This entry collects transverse speed of sound and longitudinal speed of sound of 8 crystals of space group Ima2. We calculated everything with PET-OMat-S, using UPET 0.3.1.

```
crystal	transverse speed of sound (km/s)	longitudinal speed of sound (km/s)
CoSnPb	1.86	3.40
AlGaBiP	2.32	4.11
HfWSi	2.51	4.76
NbCoMo	2.85	5.84
InBAsP	2.93	5.30
HfNbSi	3.11	5.43
FeNiB	3.50	6.86
FeCoB	3.96	7.19
```

Transverse speed of sound and longitudinal speed of sound tend to go up together here: where the transverse speed of sound is higher, the longitudinal speed of sound is mostly higher as well. Not every pair follows it. For InBAsP the transverse speed of sound is 2.93 km/s and for NbCoMo it is 2.85 km/s, but the longitudinal speed of sound of InBAsP (5.30 km/s) is lower than that of NbCoMo (5.84 km/s). On average, the longitudinal speed of sound is 6.45 km/s for the 3 crystals that contain boron and 4.71 km/s for the others.